Calculated values of volume per atom, density and minimum direct gap are reported here for 15 crystals of space group P3m1. They were obtained with GPAW 26.7.0 at the RPBE level. Unlike the other columns, the mean atomic mass is obtained from the formula alone and not from the calculations. The densities reported here may be slightly low, as RPBE usually yields volumes a little larger than measured.

```
crystal   mean atomic mass (u)  volume per atom (Å³)  density (g/cm³)  minimum direct gap (eV)
SiC3                      16.0                  8.35            3.188                      3.1
SiC                       20.0                 10.71            3.109                      2.9
AlBP2                     24.9                 16.50            2.510                      1.2
ScAlN2                    25.0                 12.84            3.233                      3.3
MgZnO2                    30.4                 12.68            3.984                      1.8
GaAlN2                    31.2                 11.65            4.443                      2.5
Al2InP3                   43.6                 23.12            3.133                      1.7
Al3As2P                   43.6                 23.15            3.130                      2.0
ScInN2                    46.9                 15.56            5.011                      1.4
Y2GaN3                    48.3                 16.67            4.807                      1.2
LaYO3                     55.2                 15.68            5.844                      4.5
Al2GaAs3                  58.1                 24.29            3.970                      0.9
Al2InAs3                  65.6                 26.05            4.181                      0.6
Al2InSb3                  89.0                 32.93            4.489                      0.4
Pb2TeSe                  155.2                 43.26            5.959                      1.4
```

- The values of volume per atom span the interval between 8.35 Å³, for SiC3, and 43.26 Å³, for Pb2TeSe.
- Crystals with a higher mean atomic mass generally also have a larger volume per atom, although the trend is not without exceptions.
- The trend does not hold for LaYO3 and Al3As2P. The mean atomic mass is higher for LaYO3 (55.2 u) than for Al3As2P (43.6 u), but the volume per atom of LaYO3, 15.68 Å³, is smaller than the 23.15 Å³ of Al3As2P.
- The same departure from the trend is seen for GaAlN2 and AlBP2: the mean atomic mass is higher for GaAlN2 (31.2 u) than for AlBP2 (24.9 u), but the volume per atom of GaAlN2 (11.65 Å³) is smaller than that of AlBP2 (16.50 Å³).
- Replacing one element by the one below it in the same group raises the volume per atom at every step: Al2InP3 23.12 Å³, Al2InAs3 26.05 Å³, Al2InSb3 32.93 Å³.